## Computed volume per atom and maximum atomic spin moment, crystals that contain cobalt

This data set lists the volume per atom and maximum atomic spin moment of 10 crystals that contain cobalt. All values were calculated with PBE in VASP. With PBE, volumes generally come out slightly above measured values, and densities slightly below.

```json
[
  {"crystal": "HfCoP", "structure": "Pnma", "volume per atom (Å³)": 13.60, "max. spin moment of an atom (μB)": 0.0},
  {"crystal": "Ti8Al15Co7", "structure": "Imm2", "volume per atom (Å³)": 14.07, "max. spin moment of an atom (μB)": 0.0},
  {"crystal": "TiV2Co9", "structure": "R3m", "volume per atom (Å³)": 11.02, "max. spin moment of an atom (μB)": 0.0},
  {"crystal": "ScCo6As4", "structure": "P-6m2", "volume per atom (Å³)": 13.03, "max. spin moment of an atom (μB)": 0.3},
  {"crystal": "AlCo3B2", "structure": "P6_422", "volume per atom (Å³)": 9.53, "max. spin moment of an atom (μB)": 0.3},
  {"crystal": "TaCo4Mo", "structure": "F-43m", "volume per atom (Å³)": 12.33, "max. spin moment of an atom (μB)": 0.4},
  {"crystal": "Cd3CoNi3Ag", "structure": "P4mm", "volume per atom (Å³)": 15.48, "max. spin moment of an atom (μB)": 1.7},
  {"crystal": "CoAgAu2", "structure": "Pmm2", "volume per atom (Å³)": 16.45, "max. spin moment of an atom (μB)": 1.8},
  {"crystal": "CoPt2Rh", "structure": "P4/mmm", "volume per atom (Å³)": 14.22, "max. spin moment of an atom (μB)": 1.9},
  {"crystal": "BaCoSO", "structure": "Cmcm", "volume per atom (Å³)": 19.50, "max. spin moment of an atom (μB)": 2.3}
]
```

Sorting the table by volume per atom shows that the maximum atomic spin moment is mostly larger where the volume per atom is larger, though not in every case. Ti8Al15Co7 and TaCo4Mo go against this tendency. The volume per atom of Ti8Al15Co7 is larger (14.07 Å³ compared with 12.33 Å³), but its maximum atomic spin moment, at 0.0 μB, is smaller than the 0.4 μB of TaCo4Mo. The values of volume per atom span from 9.53 Å³ (AlCo3B2) up to 19.50 Å³ (BaCoSO). For Ti8Al15Co7 and CoPt2Rh, the volume per atom is much the same, 14.07 Å³ as against 14.22 Å³. The maximum atomic spin moment is not: 0.0 μB for Ti8Al15Co7 and 1.9 μB for CoPt2Rh.